### Calculated shear modulus, Debye temperature and formation energy of crystals that contain copper

For 10 crystals that contain copper, the shear modulus, Debye temperature and formation energy were calculated with PBEsol, using SIESTA 5.4.2. The values are given in the table below. The mean atomic mass in the table is not a result of the calculations but follows from the formula.

| crystal | shear modulus (GPa) | mean atomic mass (u) | elastic Debye temperature (K) | formation energy (eV/atom) |
|---|---|---|---|---|
| CuRh3 (Pmmm) | 122.43 | 93.07 | 454.7 | 0.06 |
| TiAlCoCu (P4mm) | 71.43 | 49.33 | 474.6 | −0.38 |
| Al3Cu (Cmmm) | 51.48 | 36.12 | 481.4 | −0.05 |
| Zn2NiCuS8 (P-1) | 46.98 | 42.46 | 429.8 | −0.50 |
| Al2Cu (I4/mcm) | 43.33 | 39.17 | 425.4 | −0.16 |
| LiCuSi (P-62m) | 36.36 | 32.86 | 420.7 | −0.10 |
| Cu3PSe4 (P-43m) | 19.09 | 67.19 | 230.2 | 0.01 |
| NiCu2PbS4 (I-4) | 14.99 | 65.15 | 205.8 | −0.27 |
| Cu4I3Br (P-43m) | 13.41 | 89.35 | 173.7 | −0.21 |
| Cu4IBr3 (P-43m) | 11.48 | 77.60 | 170.2 | −0.25 |

A higher Debye temperature tends to go with a higher shear modulus in this table. Al3Cu and CuRh3 run against this tendency. Although Al3Cu has the higher Debye temperature (481.4 K, compared with 454.7 K for CuRh3), its shear modulus of 51.48 GPa is lower than the 122.43 GPa of CuRh3.